# Calculated minimum direct gap, surface energy and electron affinity of films with (001) faces

Listed below are minimum direct gap, surface energy and electron affinity for 11 films with (001) faces. None of the values is measured, since all come from LDA calculations in SIESTA.

```
crystal	crystal structure	film	minimum direct gap (eV)	surface energy (J/m²)	electron affinity (eV)
NaCl(001)	rock salt	11.2 Å	5.259	0.3	1.371
Sc2AlN3(001)	Cmcm	8.7 Å	0.519	1.5	3.172
CaSO4(001)	Cmcm	3.5 Å	5.750	0.6	1.709
ZnF2(001)	rutile	6.3 Å	4.431	1.1	3.891
TaNO(001)	P2_1/c	7.6 Å	1.742	2.2	5.357
TiO2(001)	Pbcn	7.3 Å	2.131	1.7	4.679
SiO2(001)	P4_12_12	6.9 Å	3.704	2.4	4.583
SnO2(001)	Pbcn	5.3 Å	1.009	1.7	6.619
Li2TiF6(001)	P4_2/mnm	13.4 Å	4.662	0.5	3.642
PbS(001)	rock salt	14.7 Å	0.655	0.4	3.720
MgO(001)	rock salt	8.4 Å	4.014	1.3	1.369
```

SiO2(001) shows the highest surface energy in the table, with 2.4 J/m². NaCl(001) lies at the other end, with 0.3 J/m². Where the surface energy is higher, the electron affinity is usually larger as well. MgO(001) runs against this tendency when compared with PbS(001). Its surface energy is higher, with 1.3 J/m² as opposed to 0.4 J/m². Its electron affinity, however, is smaller, with 1.369 eV as opposed to 3.720 eV. The comparison of SiO2(001) with SnO2(001) gives a further counterexample. Although SiO2(001) has a higher surface energy than SnO2(001) (2.4 J/m² against 1.7 J/m²), its electron affinity is smaller (4.583 eV against 6.619 eV). Averaged over the 6 crystals that contain oxygen, the surface energy is 1.6 J/m². For the rest of the table the mean is 0.8 J/m².